Lattice parameter c and density across crystals with the rutile structure

This table holds calculated values of the lattice parameter c and density for 10 crystals with the rutile structure. The calculations were done in VASP 6.6.1 at the SCAN level. We should keep in mind that the mean atomic mass comes from the formula alone, not from the calculations.

```
crystal   c (Å)  mean atomic mass (u)  density (g/cm³)
SiO2     2.6704                  20.0             4.28
GeO2     2.8870                  34.9             6.21
MoO2     3.1912                  42.6             6.21
SnO2     3.1984                  50.2             6.92
SiSe2    3.4945                  62.0             4.70
PbO2     3.4110                  79.7             9.27
SrBr2    4.6486                  82.5             3.51
IrS2     3.6713                  85.4             8.26
SnBr2    4.3975                  92.8             4.26
IrSe2    3.8787                 116.7             9.57
```

There is a general tendency for the lattice parameter c to be larger in crystals whose mean atomic mass is higher. Not every pair follows this. Although IrSe2 has a higher mean atomic mass than SrBr2 (116.7 u against 82.5 u), its lattice parameter c is smaller (3.8787 Å against 4.6486 Å). Averaged over the 5 crystals that contain oxygen, the lattice parameter c is 3.0716 Å, compared with 4.0181 Å for the remaining crystals. Among these crystals, SrBr2 has the largest lattice parameter c, at 4.6486 Å, and SiO2 the smallest lattice parameter c, at 2.6704 Å.